# Calculated values: maximum gap near the Fermi level and defect formation energy of point defects in crystals that contain zinc

Here are maximum gap near the Fermi level and defect formation energy of 13 point defects in crystals that contain zinc. Every number comes from a PBEsol calculation in VASP.

```
crystal,crystal structure,defect,max. gap near the Fermi level (eV),defect formation energy (eV)
Zn6CdHgS8,P3m1,"S vacancy (site 1 of 8), cell of 47 atoms",0.8,1.9
MnZnTe2,P-4m2,"Mn-on-Zn antisite, cell of 32 atoms",0.9,0.9
Mg5ZnS6,Cmmm,"S vacancy (site 2 of 4), cell of 23 atoms",1.7,3.1
Mg6ZnCdO8,P4/mmm,"Mg vacancy (site 1 of 3), cell of 31 atoms",1.9,6.7
Zn2SiO4,I-42d,"O vacancy, cell of 27 atoms",2.8,5.0
ZnS,P6_3mc,"S vacancy (site 1 of 3), cell of 35 atoms",2.0,2.0
ZnCdSeS,Pmm2,"Zn-on-Cd antisite, +0.75% biaxial strain in the (100) plane, cell of 32 atoms",0.8,-0.2
Mg2ZnCdTe4,Cm,"Cd-on-Zn antisite, cell of 32 atoms",1.3,0.0
Mg4ZnCdO6,Cm,"Cd interstitial, cell of 37 atoms",1.0,4.0
Zn3CdSeS3,P3m1,"Se-on-S antisite (next to 3 Cd and 1 Zn), +3% biaxial strain in the (0001) plane, cell of 32 atoms",1.2,0.3
ZnAl2O4,spinel,"Zn vacancy, cell of 27 atoms",3.9,6.5
MgZn2O3,Cmc2_1,"O vacancy (site 2 of 3), cell of 23 atoms",1.5,4.8
ScZnAlO4,R3m,"Zn interstitial, cell of 29 atoms",2.0,4.9
```

In most cases, the crystal with the larger maximum gap near the Fermi level also has the higher defect formation energy. Compare the S vacancy in ZnS with the O vacancy in MgZn2O3: maximum gap near the Fermi level 2.0 eV against 1.5 eV, so the S vacancy in ZnS has the larger maximum gap near the Fermi level. Its defect formation energy, 2.0 eV, is still lower than the 4.8 eV of the O vacancy in MgZn2O3. Mean maximum gap near the Fermi level: 1.2 eV for the 6 crystals that contain cadmium, 2.1 eV for the remaining ones. Defect energies are for neutral defects, with atoms exchanged with the pure elements.